## Computed densities for crystals that contain carbon

This table collects calculated densities for 9 crystals that contain carbon, obtained with PBE in VASP. Unlike the other columns, the mean atomic mass is not calculated but taken from the formula.

| crystal | structure | density (g/cm³) | mean atomic mass (u) |
|---|---|---|---|
| MnSi4C | P4/mmm | 4.04 | 29.88 |
| Sn5C | P3m1 | 5.66 | 100.93 |
| La2FeCo2C | Immm | 7.12 | 77.26 |
| BC | Pmmm | 3.02 | 11.41 |
| W5C | I4/m | 17.71 | 155.20 |
| Si5C | Pmmm | 2.93 | 25.41 |
| Hf5C3 | Pm-3m | 12.29 | 116.06 |
| TiC | P6/mmm | 2.82 | 29.94 |
| BC7 | P-43m | 3.32 | 11.86 |

Of all entries, W5C has the highest density (17.71 g/cm³) and TiC the lowest density (2.82 g/cm³). As a tendency, the density increases with the mean atomic mass.

TiC has a higher mean atomic mass than BC7, 29.94 u against 11.86 u. Its density is nevertheless lower, 2.82 g/cm³ against 3.32 g/cm³. The atoms of TiC are heavier on average, yet it is the less dense of the two. Its atoms take up more room, with a volume per atom of 17.6 Å³ against 5.9 Å³ for BC7. Density is mean atomic mass divided by volume per atom. The larger volume therefore accounts for the difference.